Computed gap between filled and empty levels and maximum atomic spin moment for a set of point defects in crystals that contain nitrogen

Calculations with TPSS in VASP yielded the gap between filled and empty levels and maximum atomic spin moment of 13 point defects in crystals that contain nitrogen, which are listed below. Prior to these calculations, the geometries were relaxed with PBEsol.

```
crystal	crystal structure	defect	gap between filled and empty levels (eV)	max. spin moment of an atom (μB)
BN	Cmc2_1	Si-doped, +1.6% biaxial strain in the (11-20) plane, cell of 32 atoms	0.21	0.181
InAlN2	I-42d	Hg-doped, cell of 40 atoms	0.00	0.118
Si3N4	I-43d	Si vacancy, cell of 27 atoms	0.08	0.463
AlB3N4	Amm2	N vacancy (next to 4 B), cell of 47 atoms	0.23	0.239
AlBN2	P-4m2	B vacancy, cell of 63 atoms	0.32	0.386
Si3Ge3N8	Pm	Ge vacancy (site 3 of 3), cell of 27 atoms	0.00	0.708
Si2GeN4	P2_1/m	S-doped, cell of 28 atoms	0.13	0.088
SiGeSnN4	Cc	Nb-doped, cell of 28 atoms	0.00	0.533
Ge3N4	P6_3/m	N interstitial, cell of 29 atoms	0.63	0.323
GaAlN2	Cm	Ga vacancy (site 2 of 3), cell of 23 atoms	0.12	0.514
Sc2Al3InN6	P31m	Ge-doped, cell of 36 atoms	0.00	0.276
Sn3N4	Fd-3m	In-doped, cell of 28 atoms	0.00	0.095
ScGaInN3	Imm2	N interstitial, −2.4% biaxial strain in the (001) plane, cell of 31 atoms	0.49	0.245
```

The largest maximum atomic spin moment in the table is that of the Ge vacancy in Si3Ge3N8, at 0.708 μB, whereas S-doped Si2GeN4, at 0.088 μB, has the smallest. A comparison of the maximum atomic spin moment with the gap between filled and empty levels reveals no clear trend for the crystals listed. Separating the 4 crystals that contain silicon from the others gives mean values of the maximum atomic spin moment of 0.448 μB and 0.264 μB, respectively.